Here are 10 films with (11-20) faces, each with its minimum direct gap, ionisation energy and electron affinity. The numbers come from calculations with PBEsol+D3, run in GPAW. Before these calculations, the structures had already been relaxed with PBE.

```json
[
  {"crystal": "Ca2HN(11-20)", "crystal structure": "P-3m1", "film": "3.5 Å", "minimum direct gap (eV)": 0.387, "ionisation energy (eV)": 1.54, "electron affinity (eV)": 1.2},
  {"crystal": "GaInSbAs(11-20)", "crystal structure": "R3m", "film": "6.6 Å", "minimum direct gap (eV)": 0.444, "ionisation energy (eV)": 4.74, "electron affinity (eV)": 4.5},
  {"crystal": "GaInAs2(11-20)", "crystal structure": "R3m", "film": "8.4 Å", "minimum direct gap (eV)": 0.926, "ionisation energy (eV)": 5.00, "electron affinity (eV)": 4.1},
  {"crystal": "CdHgSeS(11-20)", "crystal structure": "R3m", "film": "8.6 Å", "minimum direct gap (eV)": 1.004, "ionisation energy (eV)": 5.71, "electron affinity (eV)": 4.7},
  {"crystal": "Ga2PN(11-20)", "crystal structure": "P3m1", "film": "7.1 Å", "minimum direct gap (eV)": 1.032, "ionisation energy (eV)": 5.40, "electron affinity (eV)": 4.4},
  {"crystal": "AlIn2AsP2(11-20)", "crystal structure": "P3m1", "film": "8.3 Å", "minimum direct gap (eV)": 1.428, "ionisation energy (eV)": 5.27, "electron affinity (eV)": 3.9},
  {"crystal": "MgSiN2(11-20)", "crystal structure": "P3m1", "film": "9.3 Å", "minimum direct gap (eV)": 1.712, "ionisation energy (eV)": 4.77, "electron affinity (eV)": 3.1},
  {"crystal": "MgZnCdTe3(11-20)", "crystal structure": "P3m1", "film": "9.1 Å", "minimum direct gap (eV)": 1.756, "ionisation energy (eV)": 5.50, "electron affinity (eV)": 3.7},
  {"crystal": "Al2PN(11-20)", "crystal structure": "P3m1", "film": "3.5 Å", "minimum direct gap (eV)": 2.668, "ionisation energy (eV)": 5.61, "electron affinity (eV)": 3.0},
  {"crystal": "LiAlO2(11-20)", "crystal structure": "R-3m", "film": "12.7 Å", "minimum direct gap (eV)": 3.614, "ionisation energy (eV)": 5.90, "electron affinity (eV)": 2.3}
]
```

The minimum direct gap and the ionisation energy mostly move together. A larger minimum direct gap usually comes with a higher ionisation energy. The tendency does not hold for MgSiN2(11-20) and CdHgSeS(11-20). Of the two, MgSiN2(11-20) has the larger minimum direct gap, at 1.712 eV compared with 1.004 eV. But its ionisation energy of 4.77 eV is lower than the 5.71 eV of CdHgSeS(11-20). Of all the crystals here, LiAlO2(11-20) has the largest minimum direct gap, at 3.614 eV. Ca2HN(11-20) has the smallest, at 0.387 eV.